# Crystals that contain zirconium compared by mean nearest-neighbour distance and formation energy

Calculations with PET-MAD-S 1.6+D3(BJ) in UPET 0.3.1 give the mean nearest-neighbour distance and formation energy shown here. The set holds 16 crystals that contain zirconium.

| crystal | mean nearest-neighbour distance (Å) | formation energy (eV/atom) |
|---|---|---|
| ZrHfF8 (P2) | 2.104 | -4.006 |
| ZrNF (half-Heusler) | 2.234 | -2.657 |
| Zr2Br3Cl5 (P1) | 2.442 | -2.034 |
| ZrS2 (P2_1/c) | 2.532 | -1.846 |
| ZrS2 (I4_1/amd) | 2.536 | -1.768 |
| Zr2Hf3S10 (C2/m) | 2.545 | -1.898 |
| ZrSnS4 (Imma) | 2.564 | -1.210 |
| ZrS2 (CdI2 type) | 2.566 | -1.895 |
| ZrSn3Se3S5 (P1) | 2.595 | -0.813 |
| Zr2HfSe3S3 (P3m1) | 2.599 | -1.729 |
| CaZrS3 (R32) | 2.603 | -2.086 |
| ZrHf2Se3S3 (P3m1) | 2.605 | -1.727 |
| ZrSeS (P3m1) | 2.607 | -1.734 |
| ZrSn3Se4S4 (P3m1) | 2.629 | -0.793 |
| ZrPtGe (half-Heusler) | 2.661 | -1.096 |
| ZrHfSe4 (P2_1/m) | 2.670 | -1.503 |

ZrSn3Se4S4 has the highest formation energy in the table, at -0.793 eV/atom. ZrHfF8 has the lowest formation energy, at -4.006 eV/atom. Crystals with a larger mean nearest-neighbour distance mostly have a higher formation energy as well. The trend is not strict. Take CaZrS3 and ZrS2 (I4_1/amd). CaZrS3 has the larger mean nearest-neighbour distance, 2.603 Å against 2.536 Å. But its formation energy is lower, -2.086 eV/atom against -1.768 eV/atom.